## Table of surface energy and mean nearest-neighbour distance for films that contain gallium

For 14 films that contain gallium, we calculated the surface energy and mean nearest-neighbour distance with PET-OMat-S, using UPET, and gathered the results in the table.

| crystal | crystal structure | film | surface energy (J/m²) | mean nearest-neighbour distance (Å) |
|---|---|---|---|---|
| AlGaIn2N4(11-20) | P3m1 | 8.4 Å | 1.270 | 1.954 |
| AlGa2As2N(100) | Imm2 | 7.4 Å | 0.514 | 2.187 |
| Ga2BAs3(100) | Imm2 | 7.6 Å | 0.536 | 2.212 |
| Ta2GaC(11-20) | P6_3/mmc | 6.2 Å | 2.457 | 2.244 |
| V4GaS8(001) | F-43m | 14.4 Å | 0.277 | 2.288 |
| GaNi2As(100) | Pmn2_1 | 5.2 Å | 1.220 | 2.337 |
| Ga4Ni3(001) | C2/m | 9.1 Å | 1.077 | 2.397 |
| GaCo(110) | CsCl type | 12.2 Å | 1.328 | 2.460 |
| Ga2Ni3Sn2(001) | C2/m | 4.9 Å | 0.727 | 2.464 |
| AlGa4As5(100) | I-4 | 13.5 Å | 0.859 | 2.501 |
| AlGaSbAs(11-20) | P3m1 | 6.3 Å | 0.485 | 2.514 |
| Al3GaSb4(11-20) | R3m | 6.5 Å | 0.533 | 2.686 |
| GaIn2Sb2As(010) | Imm2 | 6.7 Å | 0.394 | 2.699 |
| Zr2GaBi(010) | Amm2 | 5.9 Å | 1.284 | 2.834 |

Of all the crystals here, Ta2GaC(11-20) has the highest surface energy (2.457 J/m²) and V4GaS8(001) the lowest (0.277 J/m²). In this set, the mean nearest-neighbour distance does not follow the surface energy in any obvious way. AlGaIn2N4(11-20) and Zr2GaBi(010) have nearly the same surface energy, 1.270 J/m² and 1.284 J/m², but clearly different mean nearest-neighbour distances: 1.954 Å against 2.834 Å.